## Table of effective electron mass and volume per atom: crystals of space group Fmmm

We calculated the effective electron mass and volume per atom of 12 crystals of space group Fmmm with r2SCAN in VASP 6.6.1 and give the results in the table. Unlike the other columns, the mean atomic mass comes from the formula, not from the calculations.

| crystal | electron mass (mₑ) | mean atomic mass (u) | volume per atom (Å³) |
|---|---|---|---|
| Cs2Pd2PtSe4 | 1.13 | 110.0 | 29.7 |
| Rb2Co3S4 | 1.10 | 52.9 | 22.0 |
| Rb2Pt3S4 | 0.87 | 98.3 | 25.4 |
| HfSiO4 | 0.76 | 45.1 | 23.3 |
| Rb2Pt3Se4 | 0.68 | 119.1 | 27.9 |
| Ca7MgC16 | 0.50 | 20.7 | 16.7 |
| Ca5Mg3C16 | 0.49 | 19.4 | 15.7 |
| Ca3Mg5C16 | 0.47 | 18.1 | 14.5 |
| LaTaN2O | 0.38 | 72.8 | 13.2 |
| Cs2AgAuBr2Cl4 | 0.30 | 87.2 | 31.3 |
| HfSiGe2Sn4O16 | 0.27 | 45.1 | 10.9 |
| Cs2Pb2Br3Cl3 | 0.23 | 102.6 | 39.1 |

The volume per atom ranges from 10.9 Å³ for HfSiGe2Sn4O16 up to 39.1 Å³ for Cs2Pb2Br3Cl3. The volume per atom and the mean atomic mass tend to go together. A larger volume per atom usually comes with a higher mean atomic mass. This does not hold for Ca7MgC16 against LaTaN2O. With 16.7 Å³ its volume per atom is larger than the 13.2 Å³ of LaTaN2O, but its mean atomic mass is lower: 20.7 u compared with 72.8 u. The 3 crystals that contain caesium have a mean volume per atom of 33.4 Å³, the others one of 18.8 Å³.